The table gives elastic constant C11, Young's modulus and mean nearest-neighbour distance of 16 crystals that contain nitrogen. These are calculated values, obtained with MACE-MPA-0 in MACE.

| crystal | structure | C11 (GPa) | Young's modulus (GPa) | mean nearest-neighbour distance (Å) |
|---|---|---|---|---|
| AlIn2N3 | P-3m1 | 332.6 | 261 | 2.24 |
| GaInSbN | R3m | 79.6 | 55 | 2.20 |
| Sc5Ga2N7 | R-3m | 398.1 | 303 | 2.21 |
| ZrTa2N3 | I4/mmm | 508.2 | 296 | 2.21 |
| VWN2 | P-3m1 | 577.3 | 426 | 2.12 |
| Ga3BP2N2 | P-4m2 | 160.0 | 131 | 2.01 |
| HfCrCN | P4/mmm | 490.0 | 389 | 2.17 |
| AlIn3As3N | P3m1 | 104.7 | 69 | 2.42 |
| HfVCN | P4/mmm | 453.8 | 399 | 2.18 |
| ZnSiN2 | P3m1 | 289.2 | 222 | 1.80 |
| Zr2V3N5 | R-3m | 355.2 | 274 | 2.14 |
| Ti3Mo2N5 | I4/mmm | 471.8 | 261 | 2.12 |
| WMo2N3 | P-3m1 | 704.6 | 556 | 2.17 |
| Li5HfAs2N | P4/mmm | 147.7 | 120 | 2.24 |
| Ti3NO3 | R-3m | 255.7 | 135 | 1.95 |
| Fe2Co2N | P4/mmm | 311.8 | 250 | 2.02 |

The elastic constant C11 ranges from 79.6 GPa for GaInSbN to 704.6 GPa for WMo2N3. Sorting by elastic constant C11 roughly sorts by Young's modulus too. A higher elastic constant C11 mostly means a higher Young's modulus. An exception: ZrTa2N3 has a higher elastic constant C11 than HfVCN (508.2 GPa, 453.8 GPa), but a lower Young's modulus (296 GPa, 399 GPa). Compare also Ti3Mo2N5 with Sc5Ga2N7. The elastic constant C11 is higher for Ti3Mo2N5 (471.8 GPa) than for Sc5Ga2N7 (398.1 GPa). The Young's modulus does not follow. It is lower for Ti3Mo2N5 (261 GPa) than for Sc5Ga2N7 (303 GPa). The 3 crystals that contain indium have a mean elastic constant C11 of 172.3 GPa. The others average 394.1 GPa.